Here I collect 10 point defects in crystals that contain germanium and give their substitution energy and distance to the site's neighbours, each calculated with PBEsol using VASP.

| crystal | crystal structure | defect | substitution energy (eV) | mean distance to neighbours (Å) |
|---|---|---|---|---|
| SiGe5N8 | R-3m | B-doped, cell of 28 atoms | 1.939 | 1.7234 |
| Pd6Si2Ge | P-62m | Au-doped, cell of 27 atoms | 0.757 | 2.7817 |
| WMoSi3Ge | P4mm | Ga-doped, cell of 24 atoms | 0.516 | 2.6716 |
| Si13Ge3 | Cm | Ga-doped, cell of 32 atoms | 0.482 | 2.4003 |
| GeBiSbTe4 | – | Sn-doped, sheet, cell of 28 atoms | -0.179 | 3.0680 |
| Ba2Ge | Pnma | Sn-doped, cell of 24 atoms | -0.283 | 3.5970 |
| GaGeSbTe4 | – | Sn-doped, sheet, cell of 28 atoms | -0.363 | 2.9076 |
| Zr3Ge3N8 | C2 | Al-doped, cell of 28 atoms | -1.105 | 1.9554 |
| Si5Ge3C2 | R3m | P-doped, cell of 30 atoms | -1.662 | 2.4029 |
| Zn4GeSnO8 | F-43m | Al-doped, cell of 28 atoms | -3.110 | 1.9470 |

The highest substitution energy in the table belongs to B-doped SiGe5N8, at 1.939 eV, and the lowest to Al-doped Zn4GeSnO8, at -3.110 eV. Knowing the substitution energy of a crystal in this table tells me little about its distance to the site's neighbours.

The defect energies assume that atoms are exchanged with the pure elements, and the defects carry no charge.